Band gap and lattice parameter a: values for crystals of space group P-43m

The following entries cover 16 crystals of space group P-43m. Their band gap and lattice parameter a are calculated values, obtained with vdW-DF-cx in SIESTA. Unlike the other columns, the mean atomic mass comes from the formula rather than from the calculations.

| crystal | mean atomic mass (u) | band gap (eV) | a (Å) |
|---|---|---|---|
| LiAlF4 | 18 | 6.969 | 4.19 |
| Ga4AsN3 | 49 | 0.000 | 4.85 |
| In4As3P | 89 | 0.000 | 6.10 |
| GaIn3As4 | 89 | 0.000 | 6.05 |
| Cd4Te3Se | 114 | 0.638 | 6.39 |
| In4AsP3 | 78 | 0.269 | 5.99 |
| InB3N4 | 25 | 3.390 | 4.02 |
| Mg3Sb2P4 | 49 | 0.000 | 6.17 |
| InB3Sb4 | 79 | 0.000 | 5.63 |
| Cu3AgBr4 | 77 | 0.778 | 5.80 |
| Zn4TeSe3 | 78 | 1.104 | 5.83 |
| Cd4TeSe3 | 102 | 0.568 | 6.19 |
| Mg3Sb2As4 | 68 | 0.000 | 6.37 |
| CuAg3Br4 | 88 | 0.844 | 6.08 |
| Ga4SbN3 | 55 | 0.000 | 4.99 |
| TaCu3S4 | 62 | 1.938 | 5.47 |

In this table the largest lattice parameter a belongs to Cd4Te3Se (6.39 Å) and the smallest to InB3N4 (4.02 Å). Crystals with a larger lattice parameter a tend to have a higher mean atomic mass as well, although the relation is not strict. Compared with InB3Sb4, Mg3Sb2P4 has the larger lattice parameter a (6.17 Å against 5.63 Å) and yet the lower mean atomic mass (49 u against 79 u). Another exception concerns Mg3Sb2As4 and GaIn3As4. Of the two, Mg3Sb2As4 has the larger lattice parameter a, 6.37 Å as opposed to 6.05 Å, whereas its mean atomic mass is lower: 68 u for Mg3Sb2As4 and 89 u for GaIn3As4. The lattice parameters a of In4As3P and Mg3Sb2P4, 6.10 Å and 6.17 Å, are nearly equal, whereas their mean atomic masses, 89 u and 49 u, are distinctly apart. Splitting the table gives a mean lattice parameter a of 4.62 Å for the 3 crystals that contain nitrogen and of 5.87 Å for all others.